# Table of shear modulus and longitudinal speed of sound for crystals that contain barium

The table below lists the shear modulus and longitudinal speed of sound of 12 crystals that contain barium, all calculated with PBE in the unnamed plane-wave code.

```
crystal            structure  shear modulus (GPa)  longitudinal speed of sound (km/s)
BaHfS3      cubic perovskite                42.05                                4.91
BaO                rock salt                35.25                                4.44
BaNaTiBiO6             F-43m                65.95                                5.96
BaHfSO2               P4/mmm                70.29                                5.49
BaHfAl2O6             P4/mmm               117.94                                6.88
Ba2ZrNbO6              Fm-3m                86.32                                6.57
Ba2NbRuO6              Fm-3m                85.23                                6.34
Ba3SrSi8                 R32                33.89                                4.98
BaSrPb2O6             P4/mmm                53.53                                4.76
Ba3EuO4                Pm-3m                39.30                                4.43
KBa4Bi3O              I4/mcm                15.11                                2.71
Ba2ZrNbO6             P4/mmm                89.15                                6.62
```

The shear modulus is highest for BaHfAl2O6 (117.94 GPa) and lowest for KBa4Bi3O (15.11 GPa). On the whole, the shear modulus goes up with the longitudinal speed of sound: where the longitudinal speed of sound is higher, the shear modulus is mostly higher too. An example that does not fit is Ba3SrSi8, whose longitudinal speed of sound of 4.98 km/s is higher than the 4.76 km/s of BaSrPb2O6, while its shear modulus, at 33.89 GPa, is lower than the 53.53 GPa of BaSrPb2O6. Among the 3 crystals that contain niobium, the shear modulus averages 86.90 GPa, while the other crystals average 52.59 GPa.